## Computed values of lattice parameter b and volume per atom for crystals of space group Fddd

Calculations with MACE-MPA-0+D3(BJ) in MACE gave the lattice parameter b and volume per atom of 8 crystals of space group Fddd, which are collected in this table. The column of mean atomic mass was derived from the formulas alone.

```
crystal    b (Å)  mean atomic mass (u)  volume per atom (Å³)
Rb2Pd3Se4  11.01                  89.6                  26.0
Hg2GeO4    10.93                  76.8                  15.2
Hg2SiO4    10.94                  70.5                  14.6
Au2SO4     11.57                  70.0                  16.8
K3Ca2SbO6   9.86                  34.6                  15.0
Na2SeO4    10.19                  27.0                  14.0
Na2SO4      9.83                  20.3                  12.7
Li2SO4      9.22                  15.7                  10.0
```

No crystal in the table had a volume per atom above that of Rb2Pd3Se4, which was 26.0 Å³, or below that of Li2SO4, which was 10.0 Å³. Crystals with a higher mean atomic mass mostly had a larger volume per atom as well. Hg2GeO4 and Au2SO4 went against this. With a mean atomic mass of 76.8 u, Hg2GeO4 exceeded Au2SO4, at 70.0 u, yet the volume per atom of Hg2GeO4 was 15.2 Å³ and thus smaller than the 16.8 Å³ of Au2SO4.